The table below lists the distance to the site's neighbours and change in volume per atom of 10 point defects in crystals that contain gallium, all calculated with PBE+D3(BJ) in GPAW.

```
crystal     crystal structure                                                             defect  mean distance to neighbours (Å)  change in volume (%)
Ga2BiSbTe6                 P1                                          I-doped, cell of 30 atoms                            3.335                 -3.53
Ga2TeSe                   R3m  I-doped, −1% biaxial strain in the (0001) plane, cell of 28 atoms                            2.791                  0.15
Ga4TeSe3                 P3m1                                         Bi-doped, cell of 32 atoms                            2.740                 -0.20
Ga4Te3Se                 P3m1                                         Cd-doped, cell of 32 atoms                            2.710                 -0.17
GaTe                    P-6m2                                         Ge-doped, cell of 32 atoms                            2.688                  0.32
Ga3InTe4                 P3m1                   6.25% Cl, +2% biaxial strain in the (0001) plane                            2.666                 -0.44
Ga3InSe3S                P3m1                                                           16.7% Cl                            2.648                 -1.82
Ga4TeSe2S                P2/m                                                             25% Cl                            2.583                 -1.01
GaInS2                  P-3m1                                                           6.25% As                            2.433                  0.38
Ga4SeS3                  P3m1                                          C-doped, cell of 32 atoms                            1.977                 -2.43
```

No obvious pattern links the change in volume per atom of these crystals to their distance to the site's neighbours. Taking only the 7 crystals that contain tellurium gives a mean distance to the site's neighbours of 2.788 Å. The rest of the table gives 2.353 Å. Distance to the site's neighbours runs from 1.977 Å for C-doped Ga4SeS3 up to 3.335 Å for I-doped Ga2BiSbTe6.